Using r2SCAN calculations run in VASP 6.6.1, the effective electron mass, formation energy and mean nearest-neighbour distance were determined for 11 crystals of space group P-3m1. The results are shown below.

```
crystal     electron mass (mₑ)  formation energy (eV/atom)  mean nearest-neighbour distance (Å)
La2O3                      1.3                       -3.76                                 2.44
Hf2TiO6                    2.2                       -3.58                                 2.11
Ba3HfTi2O9                 0.7                       -3.55                                 2.17
Ca4Nb2O9                   0.9                       -3.13                                 2.08
Ba2SrSn3O9                 0.2                       -2.49                                 2.22
BaHfSb2O8                  0.4                       -2.29                                 1.96
Li6NCl3                    0.5                       -1.46                                 2.26
NaAg3C2O6                  0.5                       -1.07                                 1.69
Zr2As2S                    0.5                       -1.04                                 2.64
ScIn2N3                    0.2                       -0.69                                 2.30
K2PtC2                     0.3                       -0.23                                 2.10
```

At -0.23 eV/atom, the formation energy of K2PtC2 is highest among these crystals, and at -3.76 eV/atom, that of La2O3 is lowest. The formation energy and the effective electron mass broadly move in opposite directions. Where the formation energy is higher, the effective electron mass is usually smaller. A counterexample is provided by Zr2As2S, whose formation energy of -1.04 eV/atom is higher than the -2.49 eV/atom of Ba2SrSn3O9, while its effective electron mass of 0.5 mₑ is larger than that of Ba2SrSn3O9, which is 0.2 mₑ. The 7 crystals that contain oxygen have a mean formation energy of -2.84 eV/atom, while the mean for the remaining crystals is -0.85 eV/atom.

Some of these crystals exist only on paper, and calculations of this kind do not reveal whether they can be made.